Computed values of density of states near the Fermi level, work function and surface energy for films with (100) faces

The density of states near the Fermi level, work function and surface energy of 14 films with (100) faces were obtained from r2SCAN+rVV10 calculations run in the unnamed plane-wave code, and the results are tabulated here.

```
crystal        crystal structure    film  DOS within 0.2 eV of the Fermi level (states/eV per atom)  work function (eV)  surface energy (J/m²)
IrO2(100)                 rutile   9.1 Å                                                       0.70                6.15                    2.7
Cu3SbTe4(100)              I-42m  15.1 Å                                                       0.48                5.10                    0.6
CoNi2Si6(100)               Immm   7.6 Å                                                       0.26                5.04                    1.8
NiSi(100)                   Pmmn  13.3 Å                                                       0.30                4.91                    1.9
GaNi7P2(100)              I4/mmm   5.4 Å                                                       0.57                4.72                    2.1
V8N(100)                P4_2/mnm   4.3 Å                                                       1.50                4.70                    3.2
NiGe(100)                   Pnma   5.3 Å                                                       0.58                4.66                    2.0
TaWMo(100)                  I4mm   6.4 Å                                                       0.72                4.39                    4.1
YRh2Ge2(100)              I4/mmm   8.2 Å                                                       0.54                4.29                    2.0
Si2Pb3C(100)               I-4m2   6.2 Å                                                       0.27                4.15                    0.5
Nb2Ni(100)                I4/mcm  12.3 Å                                                       1.09                3.67                    3.0
TiSi(100)                   Pnma   9.8 Å                                                       0.50                2.99                    2.7
La2Ni2Sn(100)             P4/mbm   3.7 Å                                                       0.91                2.39                    1.2
Ba2CuO3(100)                Immm   7.5 Å                                                       0.24                2.10                    1.2
```

- Of the crystals in the table, V8N(100) had the highest density of states near the Fermi level, at 1.50 states/eV per atom, and Ba2CuO3(100) the lowest, at 0.24 states/eV per atom.
- Where the surface energy was higher, the density of states near the Fermi level was usually higher too.
- One counterexample was TiSi(100), whose surface energy of 2.7 J/m² was higher than that of La2Ni2Sn(100), at 1.2 J/m². Its density of states near the Fermi level, 0.50 states/eV per atom, was nevertheless lower than the 0.91 states/eV per atom found for La2Ni2Sn(100).
- Splitting the table into the 4 crystals that contain silicon and the rest gave mean densities of states near the Fermi level of 0.33 states/eV per atom and 0.73 states/eV per atom.